The table below has 6 films that contain niobium in it. The columns are ionisation energy, electron affinity and minimum direct gap. None of it is measured. It all comes from r2SCAN runs in VASP 6.6.1. The structures weren't relaxed with the same method. That was done beforehand with PBEsol.

```
crystal        crystal structure                   film  ionisation energy (eV)  electron affinity (eV)  minimum direct gap (eV)
YNbO4(010)                  P2/c                 10.8 Å                    7.32                   3.771                    3.693
Ba2YNbO6(110)                  –  9 Å, O at the surface                    5.50                   2.741                    2.755
NbAlO4(100)                 C2/m                  5.8 Å                    7.93                   3.777                    4.321
NbGaO4(001)                 C2/m                 18.9 Å                    7.21                   3.477                    3.968
LiNbO2(11-20)           P6_3/mmc                  5.8 Å                    2.74                   2.555                    0.181
TaNbO5(010)               P2_1/m                  7.7 Å                    6.77                   3.958                    3.287
```

Now compare the ionisation energy with the electron affinity. A higher ionisation energy mostly comes with a larger electron affinity. The trend isn't perfect. Compare YNbO4(010) with TaNbO5(010). Ionisation energy: 7.32 eV and 6.77 eV. Electron affinity: 3.771 eV and 3.958 eV. So YNbO4(010) has the higher ionisation energy, but its electron affinity is smaller. For the electron affinity, the two ends are TaNbO5(010) at 3.958 eV and LiNbO2(11-20) at 2.555 eV.